## Net spin moments per atom in crystals of three elements

Here we collect the net spin moments per atom of 8 crystals of three elements. The values come from calculations with mBEEF, run in VASP 6.6.1. The crystal structures had been relaxed with r2SCAN before these calculations. The mean atomic mass is set by the formula of each crystal. The calculations do not affect it.

```
crystal,structure,net moment per atom (μB),mean atomic mass (u)
SrCrO2,P4/mmm,0.000,43
ScFeCo,Imma,1.013,53
Cr4GaTl,P4/nmm,0.765,80
Sr2VO4,I4/mmm,0.143,41
Ba2NiF6,I4/mmm,0.222,50
SrNiO2,Cmcm,0.500,45
Ti3WO8,Immm,0.164,38
FeSnPb,Ima2,0.905,127
```

The smallest net spin moment per atom belongs to SrCrO2 (0.000 μB). The largest belongs to ScFeCo (1.013 μB). In most cases, a larger net spin moment per atom comes with a higher mean atomic mass.

An exception is Ti3WO8. Its net spin moment per atom of 0.164 μB is larger than the 0.000 μB of SrCrO2. Its mean atomic mass of 38 u is lower than the 43 u of SrCrO2. A mean net spin moment per atom of 0.202 μB holds for the 4 crystals that contain oxygen. The other crystals have a mean net spin moment per atom of 0.726 μB.